### Crystals that contain lanthanum: calculated band gap, maximum zone-centre phonon frequency without LO shift, minimum optical phonon frequency and formation energy

The table below lists the band gap, maximum zone-centre phonon frequency without LO shift, minimum optical phonon frequency and formation energy of 11 crystals that contain lanthanum, all calculated with PBEsol in the unnamed code.

```
crystal	structure	band gap (eV)	max. phonon at Γ, no LO shift (cm⁻¹)	min. optical phonon at Γ (cm⁻¹)	formation energy (eV/atom)
LaIrSi3	I4mm	0.0	385	115.71	-0.915
LaCd2Ge2	P-3m1	0.0	178	61.17	-0.375
La2O3	R-3	3.5	537	97.26	-3.367
La2ZnSi	Amm2	0.0	286	78.73	-0.521
La2TiMnO6	Fm-3m	0.0	751	-142.66	-2.993
LaYSc2O6	P4/mmm	2.5	796	-211.44	-3.284
LaHfNO2	Imma	2.2	795	-86.99	-2.845
LaTaO4	C2/c	4.0	784	101.10	-3.294
La2CdPd2	P4/mbm	0.0	147	52.60	-0.726
KLaZr2O6	Amm2	3.2	746	-27.52	-3.262
LaAl2Ge2	P-3m1	0.0	295	100.13	-0.496
```

The highest maximum zone-centre phonon frequency without LO shift in the table belongs to LaYSc2O6, at 796 cm⁻¹, and the lowest to La2CdPd2, at 147 cm⁻¹. As a rule, though not a strict one, the crystals with a higher formation energy are those with a lower maximum zone-centre phonon frequency without LO shift. LaHfNO2 does not fit this tendency: its formation energy is higher than that of La2O3 (-2.845 eV/atom against -3.367 eV/atom), yet its maximum zone-centre phonon frequency without LO shift is higher (795 cm⁻¹ against 537 cm⁻¹). LaAl2Ge2 and La2CdPd2 also fail to follow the pattern. The values -0.496 eV/atom and -0.726 eV/atom give LaAl2Ge2 the higher formation energy, but LaAl2Ge2 reaches a maximum zone-centre phonon frequency without LO shift of 295 cm⁻¹, which is higher than the 147 cm⁻¹ of La2CdPd2. Among the crystals, 6 contain oxygen. Their mean maximum zone-centre phonon frequency without LO shift is 735 cm⁻¹, whereas that of the others is 258 cm⁻¹.

If we look down the frequency column and find a negative number, we should take it as an imaginary frequency. That is the sign that the structure would not remain stable in this arrangement.